**Table of crystals of two elements with volume per atom and density**

The following table holds volume per atom and density of 9 crystals of two elements, as computed with PET-OMAD-S in UPET. Mean atomic mass needs no calculation. The formula fixes it.

```
crystal            volume per atom (Å³)  density (g/cm³)  mean atomic mass (u)
SiO2 (I4/mmm)                    17.657             1.88                  20.0
ZnAl7 (P4/mmm)                   16.020             3.29                  31.8
Co9S8 (Fm-3m)                    13.148             5.85                  46.3
ZrC (zinc blende)                16.065             5.34                  51.6
VAs (NiAs type)                  14.685             7.12                  62.9
TaSi2 (fluorite)                 17.880             7.34                  79.0
CaLa (P4/mmm)                    37.593             3.95                  89.5
TaMo2 (Fmmm)                     16.018            12.88                 124.3
HfW (CsCl type)                  17.904            16.80                 181.2
```

The density spans from 1.88 g/cm³ for SiO2 to 16.80 g/cm³ for HfW. We see a general tendency for a higher density to go with a higher mean atomic mass. Compare Co9S8 with CaLa: the density of Co9S8 is higher (5.85 g/cm³ against 3.95 g/cm³), and still its mean atomic mass is lower, at 46.3 u against 89.5 u. The larger volume per atom explains why CaLa is less dense than Co9S8 despite its heavier atoms. The volume per atom is 37.593 Å³ for CaLa and 13.148 Å³ for Co9S8, and density equals mean atomic mass over volume per atom.